**Computed mean nearest-neighbour distance and minimum direct gap across crystals that contain nitrogen**

This table summarizes mean nearest-neighbour distance and minimum direct gap of 12 crystals that contain nitrogen, as computed at the LAK level with VASP 6.6.1.

```
crystal          mean nearest-neighbour distance (Å)  minimum direct gap (eV)
YN (rock salt)                                2.4692                     1.24
AlIn3N4 (R-3m)                                2.2521                     1.48
YSc2N3 (I4/mmm)                               2.2468                     0.90
Sc4InN5 (I4/m)                                2.2315                     2.02
Ga2PN (P-4m2)                                 2.1310                     0.29
AlGaPN (P3m1)                                 2.0836                     0.22
AlIn3N4 (P3m1)                                2.0695                     0.81
ScAlN2 (Cm)                                   2.0620                     1.33
MgSnN2 (R3m)                                  2.0554                     0.22
In2BN3 (P3m1)                                 1.8769                     0.61
MgSiN2 (R3m)                                  1.7808                     2.42
Mg2PN3 (Cmc2_1)                               1.7795                     5.43
```

For MgSiN2 and Mg2PN3, the mean nearest-neighbour distances almost coincide at 1.7808 Å and 1.7795 Å, while the minimum direct gaps are 2.42 eV and 5.43 eV. Across these crystals, minimum direct gap does not follow mean nearest-neighbour distance in any evident way.